### Volume per atom and formation energy computed for crystals of four elements

Calculated values of volume per atom and formation energy for 17 crystals of four elements follow. Method: PBE, program: CP2K. Unlike the other columns, mean atomic mass follows directly from the formula.

| crystal | mean atomic mass (u) | volume per atom (Å³) | formation energy (eV/atom) |
|---|---|---|---|
| Hf3Ru3BiAs2 (P3) | 133 | 17.86 | −0.49 |
| ZnW6SiSe6 (P-6) | 119 | 19.76 | 0.00 |
| AuSn2SbSe5 (P3m1) | 106 | 26.17 | −0.21 |
| Sn3TeSeS (C2) | 99 | 29.49 | −0.36 |
| CoPdPt6Si8 (Pm) | 98 | 14.84 | −0.63 |
| YAgTeO (P3m1) | 85 | 23.62 | −1.36 |
| Cs2AgBiCl6 (Fm-3m) | 80 | 33.17 | −1.41 |
| NbAlWC (P-6m2) | 79 | 13.94 | −0.32 |
| Al4FeHgSe8 (F-43m) | 71 | 22.80 | −0.65 |
| Zr3WSi5Ge3 (P2) | 68 | 16.50 | −0.38 |
| LaLu2YO6 (P4/mmm) | 67 | 15.09 | −2.93 |
| KScHf2O6 (P4/mmm) | 54 | 13.23 | −3.03 |
| ZrHf2SiO8 (Pmm2) | 50 | 10.86 | −3.00 |
| Sr2PtSO6 (C2/m) | 50 | 14.73 | −1.61 |
| Sc3GaIn2N6 (R3) | 43 | 14.59 | −0.91 |
| Sc2GaInO6 (P-3m1) | 37 | 12.64 | −2.46 |
| MgSi2SnO7 (C2) | 28 | 11.78 | −2.36 |

The volume per atom is largest for Cs2AgBiCl6 at 33.17 Å³ and smallest for ZrHf2SiO8 at 10.86 Å³. As a rule, the entries with higher mean atomic masses also show larger volumes per atom.

Compare Hf3Ru3BiAs2 with Cs2AgBiCl6: mean atomic mass 133 u and 80 u, volume per atom 17.86 Å³ and 33.17 Å³. Here the higher mean atomic mass comes with the smaller volume per atom. The 4 crystals that contain selenium have a mean volume per atom of 24.55 Å³, the others one of 16.37 Å³.